Films that contain phosphorus: band gap, ionisation energy and surface energy from calculation

This table gathers band gap, ionisation energy and surface energy for 9 films that contain phosphorus. All of them came from PBEsol calculations run in Quantum ESPRESSO 7.5.

```
crystal,crystal structure,film,band gap (eV),ionisation energy (eV),surface energy (J/m²)
Ga4InP5(010),Cm,3.9 Å,1.8,5.5,0.658
Al2InAsP2(100),Imm2,8.0 Å,1.2,5.4,0.790
AlGa4AsP4(11-20),R3m,7.8 Å,1.1,5.4,0.842
Ga3As2P(100),I-4m2,4.0 Å,1.5,5.2,0.602
GaIn4As2P3(11-20),R3m,8.3 Å,1.2,5.1,0.577
Ga2SbP(11-20),P3m1,6.1 Å,0.3,5.0,0.526
GaTlAsP(11-20),R3m,8.3 Å,0.8,5.0,0.527
Al2PN(11-20),R3m,8.6 Å,0.6,5.0,0.537
In3Sb2P(11-20),P3m1,6.7 Å,0.3,4.8,0.476
```

Crystals with a higher ionisation energy mostly had a larger band gap as well. Not every pair followed this tendency. Al2InAsP2(100) had the higher ionisation energy (5.4 eV against 5.2 eV for Ga3As2P(100)), yet its band gap was smaller: 1.2 eV against 1.5 eV.